Table of ionisation energy, minimum direct gap and electron affinity for films that contain oxygen

The table lists the ionisation energy, minimum direct gap and electron affinity of 13 films that contain oxygen, calculated with HSE06 in VASP 6.6.1. Geometries were taken from a prior relaxation with PBE.

| crystal | crystal structure | film | ionisation energy (eV) | minimum direct gap (eV) | electron affinity (eV) |
|---|---|---|---|---|---|
| GeO2(100) | rutile | 4.5 Å | 9.895 | 4.30 | 5.79 |
| TiO2(10-11) | P3_121 | 7.8 Å | 8.938 | 5.03 | 4.05 |
| NbVO5(010) | Cm | 9.3 Å | 7.856 | 3.29 | 4.71 |
| MgZnO2(11-20) | P3m1 | 9.9 Å | 6.918 | 3.67 | 3.25 |
| ZrSiN2O(010) | Cc | 8.6 Å | 6.745 | 3.70 | 3.08 |
| ZrO2(100) | P4_2/nmc | 16.3 Å | 6.667 | 5.05 | 1.67 |
| MgO(10-10) | P6_3/mmc | 15.2 Å | 6.383 | 4.52 | 1.86 |
| Cu2O(111) | Pn-3m | 5.0 Å | 6.090 | 2.01 | 4.10 |
| Mg3ZnO4(110) | P4/mmm | 8.5 Å | 6.000 | 4.29 | 2.09 |
| LaLuO3(11-20) | P3m1 | 3.8 Å | 5.513 | 4.27 | 1.37 |
| LaCuO2(11-20) | R-3m | 7.7 Å | 4.759 | 3.52 | 1.34 |
| La2TeO2(101) | I4/mmm | 11.8 Å | 3.132 | 2.06 | 1.07 |
| Cs2O(11-20) | R-3m | 10.7 Å | 2.711 | 1.39 | 1.35 |

The highest ionisation energy in the table belongs to GeO2(100), at 9.895 eV, and the lowest to Cs2O(11-20), at 2.711 eV. The electron affinity and the ionisation energy tend to rise together: a larger electron affinity usually goes with a higher ionisation energy. Cu2O(111) and ZrSiN2O(010) go against this tendency. The electron affinity of Cu2O(111) is larger (4.10 eV against 3.08 eV), yet its ionisation energy is lower: 6.090 eV against 6.745 eV. The mean ionisation energy is 4.468 eV for the 3 crystals that contain lanthanum and 6.820 eV for the others.